Here we have 10 crystals of space group P3m1 that contain sulfur, and for each one the table lists the volume per atom and band gap, all calculated with r2SCAN+rVV10 in the unnamed plane-wave code.

```
crystal       volume per atom (Å³)  band gap (eV)
AlBCS                         12.1           0.00
Mo4Te3Se3S2                   21.7           0.00
Pt2TeSeS2                     20.8           0.00
ZnPbS2                        25.7           0.96
Al4TeSe2S                     25.7           1.14
Mg2Cd4Se5S                    27.0           1.49
Mg2Zn3CdSe5S                  24.0           1.72
Mg2Zn4Se5S                    23.0           2.15
AlAgS2                        18.1           2.32
MgZnS2                        20.9           3.04
```

In volume per atom, Pt2TeSeS2 and MgZnS2 are almost level, 20.8 Å³ against 20.9 Å³. In band gap they are clearly apart, 0.00 eV against 3.04 eV. Sorting these crystals by volume per atom tells us nothing clear about their band gap.